## Formation energy, Young's modulus, Fermi velocity and mean nearest-neighbour distance across crystals of three elements

Here is a table of 8 crystals of three elements with their formation energy, Young's modulus, Fermi velocity and mean nearest-neighbour distance, all calculated with LDA in GPAW 26.7.0.

<table>
<tr><th>crystal</th><th>formation energy (eV/atom)</th><th>Young's modulus (GPa)</th><th>mean Fermi velocity (×10⁵ m/s)</th><th>mean nearest-neighbour distance (Å)</th></tr>
<tr><td>Nb2AsP (Imm2)</td><td>-0.95</td><td>282.83</td><td>3.352</td><td>2.526</td></tr>
<tr><td>Ru2SiGe (Heusler)</td><td>-0.46</td><td>272.92</td><td>8.668</td><td>2.546</td></tr>
<tr><td>CoRuSi2 (P4/mmm)</td><td>-0.58</td><td>243.25</td><td>3.950</td><td>2.421</td></tr>
<tr><td>HfAlCu2 (Heusler)</td><td>-0.37</td><td>153.90</td><td>7.733</td><td>2.632</td></tr>
<tr><td>TiGaCu2 (Heusler)</td><td>-0.29</td><td>146.32</td><td>5.211</td><td>2.547</td></tr>
<tr><td>Ti2MnCr (Heusler)</td><td>-0.09</td><td>112.79</td><td>3.408</td><td>2.541</td></tr>
<tr><td>LuZnSn (half-Heusler)</td><td>-0.37</td><td>84.62</td><td>6.631</td><td>2.742</td></tr>
<tr><td>YCdPb (half-Heusler)</td><td>-0.24</td><td>25.45</td><td>5.280</td><td>2.959</td></tr>
</table>

- At the top end of the Young's modulus column sits Nb2AsP with 282.83 GPa. At the bottom end sits YCdPb with 25.45 GPa.
- Crystals with a higher formation energy tend to have a lower Young's modulus, though this is a tendency rather than a strict rule.
- TiGaCu2 goes against this. Its formation energy is higher than that of LuZnSn (-0.29 eV/atom against -0.37 eV/atom), yet its Young's modulus is higher (146.32 GPa against 84.62 GPa).